# Computed density of states near the Fermi level, lattice parameter c and lattice parameter b of selected crystals of space group Pnnm that contain germanium

For 9 crystals of space group Pnnm that contain germanium, density of states near the Fermi level, lattice parameter c and lattice parameter b were computed at the PBEsol level using VASP and are summarized in the table.

```json
[
  {"crystal": "CrGeTe2", "DOS within 0.2 eV of the Fermi level (states/eV per atom)": 0.3, "c (Å)": 4.0382, "b (Å)": 7.176},
  {"crystal": "AuPtGe2", "DOS within 0.2 eV of the Fermi level (states/eV per atom)": 0.4, "c (Å)": 3.8619, "b (Å)": 6.672},
  {"crystal": "CuIrGe2", "DOS within 0.2 eV of the Fermi level (states/eV per atom)": 0.4, "c (Å)": 3.7576, "b (Å)": 6.564},
  {"crystal": "ZnPtGe2", "DOS within 0.2 eV of the Fermi level (states/eV per atom)": 0.3, "c (Å)": 4.1417, "b (Å)": 6.501},
  {"crystal": "CoCuGe2", "DOS within 0.2 eV of the Fermi level (states/eV per atom)": 0.5, "c (Å)": 3.5461, "b (Å)": 6.473},
  {"crystal": "CuPtGe2", "DOS within 0.2 eV of the Fermi level (states/eV per atom)": 0.3, "c (Å)": 3.8872, "b (Å)": 6.407},
  {"crystal": "NiCuGe2", "DOS within 0.2 eV of the Fermi level (states/eV per atom)": 0.4, "c (Å)": 3.6396, "b (Å)": 6.393},
  {"crystal": "PtGe2", "DOS within 0.2 eV of the Fermi level (states/eV per atom)": 0.4, "c (Å)": 2.9123, "b (Å)": 6.220},
  {"crystal": "LiPtGe2", "DOS within 0.2 eV of the Fermi level (states/eV per atom)": 0.3, "c (Å)": 4.1584, "b (Å)": 6.005}
]
```

The lattice parameter c ranges from 2.9123 Å for PtGe2 to 4.1584 Å for LiPtGe2. In most cases the density of states near the Fermi level is lower where the lattice parameter c is larger. CoCuGe2 deviates from this trend: its lattice parameter c (3.5461 Å) exceeds that of PtGe2 (2.9123 Å), yet its density of states near the Fermi level (0.5 states/eV per atom) is higher than that of PtGe2 (0.4 states/eV per atom).